# On the work function and density of states near the Fermi level of films with (010) faces

The table lists the work function and density of states near the Fermi level of 12 films with (010) faces, calculated with rev-vdW-DF2 in CP2K 2026.2. The structures had been relaxed beforehand with PBEsol.

| crystal | crystal structure | film | work function (eV) | DOS within 0.2 eV of the Fermi level (states/eV per atom) |
|---|---|---|---|---|
| CuAg2Sn(010) | P2_1/m | 9.1 Å | 4.609 | 0.26 |
| Hf2W2N5(010) | C2/m | 6.4 Å | 3.213 | 0.34 |
| HfSi(010) | Pnma | 5.6 Å | 4.055 | 0.36 |
| PdPtSi2(010) | P2_1/m | 7.1 Å | 4.993 | 0.37 |
| Al3Ni(010) | C2/m | 6.9 Å | 4.393 | 0.48 |
| CuAuSn2(010) | Pnnm | 3.6 Å | 4.448 | 0.54 |
| NbWSi2Ge2(010) | Cm | 6.6 Å | 4.670 | 0.55 |
| PtTeSe(010) | Cm | 7.8 Å | 4.961 | 0.56 |
| TiSiGe(010) | Fdd2 | 4.3 Å | 4.383 | 0.75 |
| NbTe2(010) | C2/m | 3.6 Å | 5.011 | 0.89 |
| HfTiN(010) | Cmmm | 3.7 Å | 3.850 | 0.98 |
| Ta3CN2(010) | Amm2 | 4.6 Å | 4.597 | 0.99 |

Across the table, the density of states near the Fermi level gave no clear indication of the work function.